# Crystals that contain tellurium: computed minimum optical phonon frequency and band gap

For 7 crystals that contain tellurium, the minimum optical phonon frequency and band gap were computed with r2SCAN in VASP 6.6.1. The table shows them.

```json
[
  {"crystal": "Gd2TeO2 (I4/mmm)", "min. optical phonon at Γ (cm⁻¹)": 66, "band gap (eV)": 1.430},
  {"crystal": "CaTeO4 (Cmcm)", "min. optical phonon at Γ (cm⁻¹)": 37, "band gap (eV)": 2.952},
  {"crystal": "Cs3TeF (Pm-3m)", "min. optical phonon at Γ (cm⁻¹)": 35, "band gap (eV)": 2.796},
  {"crystal": "MgHgTeSe (P3m1)", "min. optical phonon at Γ (cm⁻¹)": 26, "band gap (eV)": 0.287},
  {"crystal": "CdHgTeSe (R3m)", "min. optical phonon at Γ (cm⁻¹)": 22, "band gap (eV)": 0.000},
  {"crystal": "SnPbTe2 (Pmm2)", "min. optical phonon at Γ (cm⁻¹)": -38, "band gap (eV)": 0.376},
  {"crystal": "Ga2TeS (P4/mmm)", "min. optical phonon at Γ (cm⁻¹)": -142, "band gap (eV)": 0.000}
]
```

As a tendency, a higher minimum optical phonon frequency goes with a larger band gap. Not every pair follows the tendency. Gd2TeO2 has a higher minimum optical phonon frequency than CaTeO4 (66 cm⁻¹ against 37 cm⁻¹), yet its band gap of 1.430 eV is smaller than the 2.952 eV of CaTeO4.

If you see a negative number among the phonon frequencies, that is an imaginary frequency, so the structure would not be stable in this form.